Data set on crystals with the hcp structure: mean nearest-neighbour distance and lattice parameter c

This section reports the mean nearest-neighbour distance and lattice parameter c of 13 crystals with the hcp structure. The values were calculated with LAMMPS, using MEAM.

| crystal | mean nearest-neighbour distance (Å) | c (Å) |
|---|---|---|
| Rh | 2.68 | 4.409 |
| Ti | 2.90 | 4.687 |
| Ir | 2.71 | 4.452 |
| Li | 3.11 | 5.082 |
| Zr | 3.17 | 5.125 |
| Ag | 2.88 | 4.715 |
| Pd | 2.74 | 4.530 |
| Mg | 3.19 | 5.197 |
| Co | 2.50 | 4.076 |
| Cu | 2.55 | 4.188 |
| Y | 3.57 | 5.762 |
| Pb | 3.50 | 5.732 |
| Ni | 2.48 | 4.092 |

The mean nearest-neighbour distances roughly follow the lattice parameters c, with the larger mean nearest-neighbour distances found mostly among the crystals of larger lattice parameter c. A counterexample is Ag, whose lattice parameter c (4.715 Å) is larger than that of Ti (4.687 Å) but whose mean nearest-neighbour distance (2.88 Å) is smaller than the value for Ti (2.90 Å). The mean nearest-neighbour distances range from 2.48 Å for Ni to 3.57 Å for Y.